## Crystals that contain zinc: volume per atom, formation energy and elastic constant C11

Using UPET with PET-OMAD-S, we computed the volume per atom, formation energy and elastic constant C11 of 10 crystals that contain zinc. The results are listed in the table.

| crystal | volume per atom (Å³) | formation energy (eV/atom) | C11 (GPa) |
|---|---|---|---|
| Zn3Cu3P4 (P-43m) | 16.153 | 0.0417 | 131 |
| CaZn5 (P6/mmm) | 16.694 | −0.2479 | 111 |
| ZnBeGeSnP4 (I-4) | 19.592 | −0.2062 | 117 |
| ZnPtTeSe (P4/mmm) | 20.016 | −0.1915 | 138 |
| Zn4PbSe2S3 (I4mm) | 20.055 | −0.4451 | 132 |
| Zn3TeS2 (P3m1) | 21.998 | −0.6208 | 108 |
| Li2Zn3Te4 (P-43m) | 25.984 | −0.5833 | 53 |
| Zn4HgTe5 (R3m) | 29.274 | −0.3371 | 76 |
| HgZnTe2 (P6_3mc) | 31.226 | −0.2485 | 63 |
| K4ZnSbAs (R3m) | 38.461 | −0.4141 | 24 |

When the crystals were compared, those with a higher elastic constant C11 mostly had a smaller volume per atom. This did not hold for Zn4PbSe2S3 and CaZn5. The elastic constant C11 of Zn4PbSe2S3 was higher, 132 GPa against 111 GPa, yet its volume per atom was larger, 20.055 Å³ against 16.694 Å³. At the top end, the elastic constant C11 of ZnPtTeSe was 138 GPa. At the bottom end was K4ZnSbAs, with an elastic constant C11 of 24 GPa.

It should be kept in mind that calculations of this kind cannot tell whether every one of these crystals can be made. Some have only been proposed on paper.